# Change in volume per atom and distance to the site's neighbours of point defects in crystals that contain tin

The following 11 point defects in crystals that contain tin are listed with their change in volume per atom and distance to the site's neighbours, as calculated in the unnamed code with r2SCAN+D3(BJ).

```
crystal     crystal structure                      defect  change in volume (%)  mean distance to neighbours (Å)
CuAuSn2                  P312                    11.1% Ag                 1.074                           2.8466
CdSn2O3                  C2/m  Cl-doped, cell of 36 atoms                 3.624                           2.8297
TiSn2Se6                P-3m1                    12.5% In                 0.120                           2.7214
Cu2HgSnTe4              I-42m  Li-doped, cell of 40 atoms                -1.241                           2.7100
Cu2ZnSnSe4                I-4  As-doped, cell of 32 atoms                 3.759                           2.6347
ZrSnSe2S2                P2/m   P-doped, cell of 24 atoms                -1.655                           2.6042
Si3Ge3Sn2                P3m1                      25% In                -0.444                           2.5950
Pt3SnSe6S2               P3m1                    4.17% Cl                 0.391                           2.5597
SnO2                   rutile                    6.25% As                 6.776                           2.4394
Si3SnC4                 P-43m  Bi-doped, cell of 64 atoms                 0.476                           2.1508
SnF4                   I4/mmm  Al-doped, cell of 25 atoms                -3.272                           1.8151
```

Change in volume per atom: maximum 6.776 % (SnO2 with 6.25% As), minimum -3.272 % (Al-doped SnF4). No clear connection between change in volume per atom and distance to the site's neighbours is apparent here.